# Table of density of states near the Fermi level, distance to the site's neighbours and change in volume per atom for point defects in crystals that contain phosphorus

Here we collect 13 point defects in crystals that contain phosphorus and list their density of states near the Fermi level, distance to the site's neighbours and change in volume per atom. All values were calculated with PBE, using the unnamed plane-wave code.

| crystal | crystal structure | defect | DOS within 0.4 eV of the Fermi level (states/eV per atom) | mean distance to neighbours (Å) | change in volume (%) |
|---|---|---|---|---|---|
| AlGa2PN2 | P3m1 | 25% Ge | 0.12 | 2.030 | 2.6 |
| Ga4In2Sb5P | Pm | Cd-doped, cell of 24 atoms | 0.16 | 2.772 | −0.7 |
| Zr2As3P | Pm | 25% Hf | 0.19 | 2.824 | −0.4 |
| CaMgHf2P4 | P4/mmm | Au-doped, cell of 64 atoms | 0.24 | 2.557 | 0.1 |
| TaNbAsP | Imm2 | Si-doped, cell of 36 atoms | 0.26 | 2.600 | −0.2 |
| Sr2Cu6P5 | I4/mmm | 20% As | 0.28 | 2.528 | 3.1 |
| GaInSbP | R3m | Ti-doped, cell of 28 atoms | 0.30 | 2.547 | −0.3 |
| Pd8PI | P-4 | Te-doped, cell of 40 atoms | 0.53 | 2.579 | 1.9 |
| ZrCoP2 | P4/nmm | 12.5% Hf | 0.62 | 2.815 | −0.3 |
| TiMnP2 | P-3m1 | 12.5% Se | 0.72 | 2.548 | 2.2 |
| Mn2P | P-62m | Te-doped, cell of 27 atoms | 0.87 | 2.596 | 4.1 |
| Fe3P | I-4 | 25% S | 0.91 | 2.314 | 0.1 |
| Fe4AsP | P4mm | 12.5% Zn | 0.98 | 2.481 | −1.4 |

Of all the crystals listed, Fe4AsP with 12.5% Zn has the highest density of states near the Fermi level (0.98 states/eV per atom) and AlGa2PN2 with 25% Ge the lowest (0.12 states/eV per atom). The distance to the site's neighbours and the density of states near the Fermi level of these crystals do not follow each other in any clear way. Among the crystals that contain gallium, of which there are 3, the density of states near the Fermi level averages 0.19 states/eV per atom. The rest of the table averages 0.56 states/eV per atom.